The table lists the mean nearest-neighbour distance, effective hole mass and effective electron mass of 7 crystals of space group P3m1 that contain sulfur, calculated with PBEsol in GPAW 26.7.0.

| crystal | mean nearest-neighbour distance (Å) | hole mass (mₑ) | electron mass (mₑ) |
|---|---|---|---|
| BaHfS3 | 2.65 | 0.83 | 0.783 |
| SrHfS3 | 2.62 | 0.63 | 0.777 |
| CaHfS3 | 2.60 | 0.57 | 0.843 |
| Zn3Be3Se5S | 2.28 | 0.40 | 0.208 |
| Mg3HgSe2S2 | 2.51 | 0.38 | 0.158 |
| ZnS | 2.32 | 0.38 | 0.170 |
| Cd3HgSeS3 | 2.54 | 0.16 | 0.057 |

The largest effective electron mass belongs to CaHfS3, at 0.843 mₑ, while Cd3HgSeS3 has the smallest, at 0.057 mₑ. The effective electron mass and the effective hole mass tend to rise together: a larger effective electron mass usually goes with a larger effective hole mass. An exception is CaHfS3, whose effective electron mass of 0.843 mₑ is larger than that of BaHfS3 (0.783 mₑ), while its effective hole mass, 0.57 mₑ, is smaller than that of BaHfS3, 0.83 mₑ. Going down the group in the series CaHfS3 0.843 mₑ, SrHfS3 0.777 mₑ, BaHfS3 0.783 mₑ does not change the effective electron mass in a consistent way.